For 7 point defects in crystals that contain germanium, the table gives the maximum gap near the Fermi level, change in volume per atom and distance to the site's neighbours as obtained from PBE calculations carried out with CP2K 2026.2.

```json
[
  {"crystal": "Si8Ge3C5", "crystal structure": "P-4", "defect": "As-doped, cell of 32 atoms", "max. gap near the Fermi level (eV)": 0.3, "change in volume (%)": 4.14, "mean distance to neighbours (Å)": 2.405},
  {"crystal": "SiGeN2O", "crystal structure": "P2_1", "defect": "8.33% S", "max. gap near the Fermi level (eV)": 1.6, "change in volume (%)": 3.14, "mean distance to neighbours (Å)": 2.310},
  {"crystal": "GeO2", "crystal structure": "P4_2/mnm", "defect": "6.25% F, −1.6% biaxial strain in the (001) plane", "max. gap near the Fermi level (eV)": 0.6, "change in volume (%)": 2.76, "mean distance to neighbours (Å)": 2.080},
  {"crystal": "Si2Ge3", "crystal structure": "Cm", "defect": "Sb-doped, cell of 30 atoms", "max. gap near the Fermi level (eV)": 0.3, "change in volume (%)": 2.58, "mean distance to neighbours (Å)": 2.652},
  {"crystal": "Si3Ge3N8", "crystal structure": "Pm", "defect": "12.5% O", "max. gap near the Fermi level (eV)": 1.1, "change in volume (%)": 2.20, "mean distance to neighbours (Å)": 1.924},
  {"crystal": "SiGe", "crystal structure": "Cm", "defect": "Sb-doped, cell of 36 atoms", "max. gap near the Fermi level (eV)": 0.5, "change in volume (%)": 1.18, "mean distance to neighbours (Å)": 2.649},
  {"crystal": "Si3GeO8", "crystal structure": "P2/m", "defect": "Al-doped, cell of 48 atoms", "max. gap near the Fermi level (eV)": 3.3, "change in volume (%)": 0.90, "mean distance to neighbours (Å)": 1.891}
]
```

As a rule, though not always, a crystal with a larger maximum gap near the Fermi level has a smaller distance to the site's neighbours. The trend does not hold for SiGeN2O with 8.33% S and GeO2 with 6.25% F. With 1.6 eV, SiGeN2O with 8.33% S has the larger maximum gap near the Fermi level (against 0.6 eV for GeO2 with 6.25% F), but its distance to the site's neighbours is larger: 2.310 Å against 2.080 Å.

Averaged over the 3 crystals that contain oxygen, the distance to the site's neighbours is 2.094 Å. For the remaining crystals the mean is 2.407 Å. The largest distance to the site's neighbours in the table belongs to Sb-doped Si2Ge3 (2.652 Å), the smallest to Al-doped Si3GeO8 (1.891 Å).